The mean nearest-neighbour distances of 16 crystals that contain vanadium were calculated with PBEsol in GPAW and are listed below. The mean atomic mass follows directly from the formula and was not calculated.

\begin{tabular}{lrrr}
\hline
crystal & structure & mean nearest-neighbour distance (Å) & mean atomic mass (u) \\
\hline
Li4VH4 & I4/m & 1.9162 & 9 \\
CaVO3 & cubic perovskite & 2.0402 & 28 \\
TiNbV2O8 & P2/m & 1.9408 & 31 \\
V5SiB2 & I4/mcm & 2.1722 & 38 \\
NbVC2 & P-6 & 2.0373 & 42 \\
VCo2 & CdI2 type & 2.4719 & 56 \\
TaV4Si3 & I4/mcm & 2.4501 & 59 \\
V2HgS4 & spinel & 2.4259 & 62 \\
TaVC2 & P-6 & 2.0406 & 64 \\
V12CdHgGe2 & Fm-3 & 2.3878 & 67 \\
V2CoSe4 & C2/m & 2.3978 & 68 \\
V2GeSn & P3m1 & 2.5246 & 73 \\
VMoSe4 & Pc & 2.4943 & 77 \\
V3Ir & Pm-3n & 2.4394 & 86 \\
Ta2VW3C6 & Cm & 2.1780 & 86 \\
V3Re7 & P3m1 & 2.6697 & 146 \\
\hline
\end{tabular}

The largest mean nearest-neighbour distance belongs to V3Re7, at 2.6697 Å. The smallest belongs to Li4VH4, at 1.9162 Å. Mean atomic mass and mean nearest-neighbour distance mostly rise together: a higher mean atomic mass usually means a larger mean nearest-neighbour distance. This does not hold for Ta2VW3C6 and VCo2. The mean atomic mass of Ta2VW3C6, 86 u, exceeds the 56 u of VCo2, but the mean nearest-neighbour distance of Ta2VW3C6 is smaller: 2.1780 Å against 2.4719 Å.